**Densities of states near the Fermi level in crystals of space group R3m**

Listed are 17 crystals of space group R3m with their densities of states near the Fermi level, as calculated with AM05 in VASP. Before these calculations, the structures were relaxed with PBEsol. Mean atomic mass is fixed by the formula and needs no calculation.

| crystal | DOS within 0.2 eV of the Fermi level (states/eV per atom) | mean atomic mass (u) |
|---|---|---|
| Zr2Hf2C3N | 0.16 | 73.7 |
| CdPbP2 | 0.19 | 95.4 |
| Li3GaIn | 0.20 | 41.1 |
| HfTiCN | 0.30 | 63.1 |
| CuAgPdSn | 0.33 | 99.1 |
| Al5NiCu | 0.36 | 36.7 |
| Nb2Si3C5 | 0.38 | 33.0 |
| Al5NiPt | 0.40 | 55.5 |
| NiCuAgSn | 0.41 | 87.2 |
| Ta3Nb2C5 | 0.44 | 78.9 |
| Al5CoNi | 0.46 | 36.1 |
| Al5NiRu | 0.46 | 42.1 |
| TiNbSiC | 0.59 | 45.2 |
| NbCrSiC | 0.93 | 46.2 |
| CoCuAgSn | 0.93 | 87.3 |
| CoNi2Cu2 | 0.97 | 60.7 |
| CoNi2Pd2 | 1.36 | 77.8 |

The table shows no clear relation between mean atomic mass and density of states near the Fermi level. The highest density of states near the Fermi level, 1.36 states/eV per atom, belongs to CoNi2Pd2, the lowest, 0.16 states/eV per atom, to Zr2Hf2C3N. The density of states near the Fermi level averages 0.93 states/eV per atom among the 4 crystals that contain cobalt and 0.40 states/eV per atom among the rest. The mean atomic mass of NiCuAgSn (87.2 u) is close to that of CoCuAgSn (87.3 u), while the density of states near the Fermi level is 0.41 states/eV per atom and 0.93 states/eV per atom respectively.